Volume per atom and density of crystals of space group P6/mmm

We calculate the volume per atom and density of 10 crystals of space group P6/mmm with PBE, running the unnamed code, and collect the results in this table. The formula alone fixes the mean atomic mass, so this column is not a calculated result.

```
crystal  mean atomic mass (u)  volume per atom (Å³)  density (g/cm³)
HgPd2                  137.81                 17.41            13.14
ScTa2                  135.62                 19.91            11.31
Sn2Sb                  119.73                 27.69             7.18
Sn                     118.71                 27.86             7.08
W3C2                   115.11                 17.31            11.04
InAs2                   88.22                 22.39             6.54
EuMoN2                  68.98                 19.61             5.84
Be2Pd                   41.48                 10.46             6.59
ZnCl4                   41.44                 48.87             1.41
K2ZrO2                  40.28                 24.06             2.78
```

HgPd2 has the highest density in the table, at 13.14 g/cm³, and ZnCl4 has the lowest, at 1.41 g/cm³. In most cases, a crystal whose density is higher also has a higher mean atomic mass.

W3C2 breaks the pattern relative to Sn2Sb. Its density is higher (11.04 g/cm³ against 7.18 g/cm³), while its mean atomic mass is lower (115.11 u against 119.73 u). More room per atom explains why Sn2Sb falls below W3C2 in density even with heavier atoms: the volume per atom is 27.69 Å³ for Sn2Sb and 17.31 Å³ for W3C2. InAs2 and Be2Pd have nearly the same density (6.54 g/cm³ and 6.59 g/cm³) but clearly different mean atomic masses (88.22 u and 41.48 u).